Calculated Young's modulus, transverse speed of sound and longitudinal speed of sound of crystals of space group Amm2 that contain arsenic

Below are 16 crystals of space group Amm2 that contain arsenic. For each one, MACE calculations at the MACE-MPA-0 level give the Young's modulus, transverse speed of sound and longitudinal speed of sound shown.

\begin{tabular}{lrrr}
\hline
crystal & Young's modulus (GPa) & transverse speed of sound (km/s) & longitudinal speed of sound (km/s) \\
\hline
Al4AsP3 & 111 & 4.0 & 7.5 \\
Al4SbAs3 & 80 & 2.8 & 5.4 \\
Al3BSb2As2 & 69 & 2.5 & 4.8 \\
Al3GaSb2As2 & 73 & 2.6 & 4.7 \\
AlInAs2 & 84 & 2.4 & 4.5 \\
AlGa3SbAs3 & 72 & 2.4 & 4.4 \\
Al2In2SbAs3 & 64 & 2.3 & 4.4 \\
Al2In4B2SbAs7 & 60 & 2.1 & 4.2 \\
AlGa3Sb3As & 68 & 2.3 & 4.2 \\
CrW2As2C & 130 & 2.1 & 4.1 \\
Al2In6SbAs7 & 59 & 2.1 & 4.1 \\
Al2In4B2Sb3As5 & 52 & 1.9 & 4.0 \\
AlGaIn2Sb3As & 55 & 2.0 & 3.8 \\
Al2In4B2Sb7As & 51 & 1.9 & 3.8 \\
Ga3InSb3As & 57 & 2.0 & 3.8 \\
Cu6SbAsSe8 & 42 & 1.7 & 3.7 \\
\hline
\end{tabular}

As the transverse speed of sound rises, the Young's modulus tends to rise too. The tendency breaks for Al3BSb2As2 and CrW2As2C. With 2.5 km/s against 2.1 km/s, the transverse speed of sound of Al3BSb2As2 is higher, yet its Young's modulus (69 GPa) is lower than that of CrW2As2C (130 GPa). CrW2As2C has the highest Young's modulus in the table, 130 GPa, and Cu6SbAsSe8 has the lowest, 42 GPa.